## Films with (110) faces, work function and density of states near the Fermi level

Here are work function and density of states near the Fermi level for 10 films with (110) faces. All values come from optB88-vdW calculations run in CP2K 2026.2. All geometries had been relaxed with PBEsol before this step.

| crystal | crystal structure | film | work function (eV) | DOS within 0.2 eV of the Fermi level (states/eV per atom) |
|---|---|---|---|---|
| In4CuAg(110) | Cmme | 9.4 Å | 4.21 | 0.42 |
| Cu(110) | – | 9 Å, Cu at the surface | 4.66 | 0.28 |
| WMoSi4(110) | P4/mmm | 6.8 Å | 4.40 | 0.60 |
| Ti4CuAg(110) | P4/mmm | 6.2 Å | 4.08 | 1.76 |
| NaAuPb(110) | Fmmm | 4.9 Å | 3.64 | 0.55 |
| W3Mo4(110) | C2/m | 12.9 Å | 4.59 | 0.74 |
| TaNbC2(110) | P4/mmm | 8.9 Å | 3.85 | 0.42 |
| LaYSe2(110) | – | 8 Å, Y at the surface | 3.29 | 0.61 |
| Pd(110) | fcc | 9.6 Å | 5.19 | 2.23 |
| MoSiGe(110) | I4mm | 11.5 Å | 4.47 | 0.52 |

Density of states near the Fermi level and work function look unrelated in this set, at least as far as we can tell from the table. Of all crystals in the table, Pd(110) has the largest work function (5.19 eV) and LaYSe2(110) the smallest work function (3.29 eV).